Density, electronic permittivity and mean nearest-neighbour distance across crystals of space group P4/mmm, calculated values

The density, electronic permittivity and mean nearest-neighbour distance of 6 crystals of space group P4/mmm are tabulated below. I obtained them from calculations with PBEsol, carried out in Quantum ESPRESSO.

| crystal | density (g/cm³) | electronic relative permittivity | mean nearest-neighbour distance (Å) |
|---|---|---|---|
| Sr2ZrHfO6 | 6.43 | 4.49 | 2.226 |
| Ba2ZrHfO6 | 7.32 | 4.80 | 2.256 |
| K2AlF5 | 2.56 | 1.87 | 2.058 |
| K2PtBr4 | 4.30 | 3.18 | 2.699 |
| RbNaF2 | 3.30 | 2.04 | 2.636 |
| Tl2BrCl | 7.66 | 6.26 | 3.330 |

Ordered by density, the crystals fall in exactly the same sequence as when ordered by electronic permittivity. No crystal in the table exceeds Tl2BrCl in density (7.66 g/cm³), and none falls below K2AlF5 (2.56 g/cm³).